### Selenium-doped crystals that contain nitrogen and their calculated distance to the site's neighbours and change in volume per atom

The table below lists the distance to the site's neighbours and change in volume per atom of 14 selenium-doped crystals that contain nitrogen, calculated at the HSE06 level with the unnamed plane-wave code.

| crystal | crystal structure | defect | mean distance to neighbours (Å) | change in volume (%) |
|---|---|---|---|---|
| InN | wurtzite | Se-doped, cell of 48 atoms | 2.07 | 0.177 |
| Ge3N4 | P6_3/m | Se-doped, cell of 42 atoms | 1.97 | 0.650 |
| AgCSN | Pnnm | Se-doped, cell of 64 atoms | 1.82 | 0.771 |
| CuCSN | R3m | Se-doped, cell of 32 atoms | 1.81 | 1.704 |
| SiN2 | Pa-3 | Se-doped, cell of 48 atoms | 2.05 | 2.565 |
| BeSiN2 | Pna2_1 | Se-doped, cell of 64 atoms | 2.15 | 2.783 |
| CN | Pnnm | Se-doped, cell of 64 atoms | 1.91 | 3.369 |
| LiH3C3N3ClO3 | R3m | Se-doped, cell of 56 atoms | 2.16 | 3.605 |
| Mg2AsN3 | Cmc2_1 | Se-doped, cell of 48 atoms | 2.34 | 3.948 |
| WN | WC type | Se-doped, cell of 36 atoms | 2.42 | 4.371 |
| Ti2AlN | P6_3/mmc | Se-doped, cell of 32 atoms | 2.31 | 4.480 |
| Zn2PN3 | Cmc2_1 | Se-doped, cell of 36 atoms | 2.32 | 4.702 |
| CuPN2 | I-42d | Se-doped, cell of 40 atoms | 2.20 | 4.947 |
| Mg2PN3 | Cmc2_1 | Se-doped, cell of 36 atoms | 2.22 | 6.894 |

In general, a larger distance to the site's neighbours goes along with a larger change in volume per atom in this set. Not all pairs follow the trend. For Se-doped Mg2AsN3, the distance to the site's neighbours is larger than for Se-doped CuPN2 (2.34 Å against 2.20 Å), while the change in volume per atom of Se-doped Mg2AsN3 (3.948 %) is smaller than that of Se-doped CuPN2 (4.947 %). Another case of this kind is Se-doped WN, whose distance to the site's neighbours of 2.42 Å exceeds the 2.22 Å of Se-doped Mg2PN3, yet whose change in volume per atom of 4.371 % is smaller than the corresponding 6.894 %. Among the crystals in the table, Se-doped Mg2PN3 has the largest change in volume per atom (6.894 %), whereas Se-doped InN has the smallest (0.177 %).